Calculated minimum direct gap, ionisation energy and electron affinity of 6 films with (11-20) faces are given below. Method: PBEsol. Program: VASP. All crystal structures come from a prior relaxation with PBE.

| crystal | crystal structure | film | minimum direct gap (eV) | ionisation energy (eV) | electron affinity (eV) |
|---|---|---|---|---|---|
| Ge5Sn(11-20) | P3m1 | 8.4 Å, H-capped | 0.8 | 4.473 | 3.82 |
| Si4Ge2SnC3(11-20) | R3m | 3.5 Å | 0.7 | 4.692 | 4.11 |
| BP(11-20) | R-3m | 8.1 Å | 0.4 | 5.374 | 5.10 |
| AlIn4P5(11-20) | R3m | 4.1 Å | 2.0 | 5.564 | 3.69 |
| MgCdTe2(11-20) | P3m1 | 7.0 Å | 2.1 | 5.673 | 3.60 |
| MgZnSe2(11-20) | R3m | 16.6 Å | 1.8 | 5.935 | 4.09 |

Electron affinity and minimum direct gap tend to move in opposite directions: where electron affinity is larger, minimum direct gap is mostly smaller. Against the tendency: electron affinity 4.09 eV for MgZnSe2(11-20) and 3.82 eV for Ge5Sn(11-20), minimum direct gap 1.8 eV and 0.8 eV. The minimum direct gap of MgZnSe2(11-20) is thus larger despite its larger electron affinity.

Minimum direct gap: maximum 2.1 eV (MgCdTe2(11-20)), minimum 0.4 eV (BP(11-20)). Similar electron affinity, different minimum direct gap: Si4Ge2SnC3(11-20) (4.11 eV, 0.7 eV) and MgZnSe2(11-20) (4.09 eV, 1.8 eV).